This table gathers calculated density and volume per atom for 10 crystals of space group P6/mmm. The calculations were done in the unnamed code with PBEsol. We list the mean atomic mass for reference. It is worked out from the formula, not from the calculations.

```
crystal	density (g/cm³)	mean atomic mass (u)	volume per atom (Å³)
Hg	13.8	200.59	24.2
Lu	10.6	174.97	27.4
LaRh3B2	9.7	78.21	13.4
Cd	8.6	112.41	21.6
YN2	5.9	38.97	10.9
CrB2	5.5	24.54	7.4
CoBr	5.4	69.42	21.2
Sr	2.8	87.62	51.7
TiBe12	2.3	12.00	8.6
Mg	1.8	24.30	22.8
```

The largest volume per atom belongs to Sr (51.7 Å³). The smallest volume per atom belongs to CrB2 (7.4 Å³). The mean atomic mass and the volume per atom mostly rise together here. LaRh3B2 and Mg go against this. Although LaRh3B2 has the higher mean atomic mass of the two, 78.21 u against 24.30 u, its volume per atom is smaller, 13.4 Å³ against 22.8 Å³.